Volume per atom and elastic constant C44 in crystals that contain hafnium

The following table gives volume per atom and elastic constant C44 for 10 crystals that contain hafnium. Each value is a calculated one. The method is MACE-MPA-0, and the program is MACE 0.3.16.

<table>
<tr><th>crystal</th><th>structure</th><th>volume per atom (Å³)</th><th>C44 (GPa)</th></tr>
<tr><td>HfTiVN3</td><td>P3m1</td><td>10.000</td><td>140.63</td></tr>
<tr><td>HfTi5N6</td><td>P-6m2</td><td>9.841</td><td>132.36</td></tr>
<tr><td>Hf3Cr2N5</td><td>R-3m</td><td>10.316</td><td>98.37</td></tr>
<tr><td>Hf2Ti2VN5</td><td>I4/mmm</td><td>10.460</td><td>89.03</td></tr>
<tr><td>HfNiSi</td><td>half-Heusler</td><td>15.979</td><td>81.36</td></tr>
<tr><td>SrHf2PbO6</td><td>P4/mmm</td><td>14.276</td><td>74.90</td></tr>
<tr><td>Hf2AlNi2</td><td>P4/mbm</td><td>16.157</td><td>74.25</td></tr>
<tr><td>HfSnPb2O6</td><td>P4/mmm</td><td>14.149</td><td>70.69</td></tr>
<tr><td>HfTiV2Si4</td><td>R3m</td><td>15.057</td><td>49.87</td></tr>
<tr><td>SrHf2SnO6</td><td>P4/mmm</td><td>14.198</td><td>48.74</td></tr>
</table>

- There is an inverse trend between the volume per atom and the elastic constant C44. Crystals with a larger volume per atom mostly show a lower elastic constant C44.
- An exception is HfNiSi. Its volume per atom of 15.979 Å³ is larger than the 14.149 Å³ of HfSnPb2O6. Its elastic constant C44 of 81.36 GPa is higher than the 70.69 GPa of HfSnPb2O6.
- Of all crystals here, Hf2AlNi2 has the largest volume per atom, with 16.157 Å³. At the other end is HfTi5N6, with 9.841 Å³.
- The mean volume per atom is 10.154 Å³ for the 4 crystals that contain nitrogen. It is 14.969 Å³ for the remaining ones.